Table: Debye temperature, shear modulus and elastic constant C11 of crystals that contain phosphorus

The table lists Debye temperature, shear modulus and elastic constant C11 for 7 crystals that contain phosphorus, calculated with r2SCAN+D3(BJ) in GPAW.

| crystal | elastic Debye temperature (K) | shear modulus (GPa) | C11 (GPa) |
|---|---|---|---|
| BP (zinc blende) | 1106.07 | 176.64 | 367.00 |
| AlGa2P3 (I-4m2) | 476.95 | 54.71 | 176.75 |
| AlP (wurtzite) | 557.55 | 49.90 | 166.30 |
| AlGaInP3 (P3m1) | 408.95 | 45.88 | 152.14 |
| Li3P (Fm-3m) | 716.38 | 44.21 | 76.46 |
| InP (zinc blende) | 304.88 | 34.71 | 100.68 |
| NaSnP (P6_3mc) | 281.69 | 23.87 | 91.67 |

The Debye temperature ranges from 281.69 K for NaSnP to 1106.07 K for BP. Crystals with a higher shear modulus mostly have a higher Debye temperature. The comparison between AlGa2P3 and Li3P breaks the pattern. The shear modulus is 54.71 GPa for AlGa2P3 and 44.21 GPa for Li3P, but the Debye temperature of AlGa2P3, 476.95 K, is lower than the 716.38 K found for Li3P.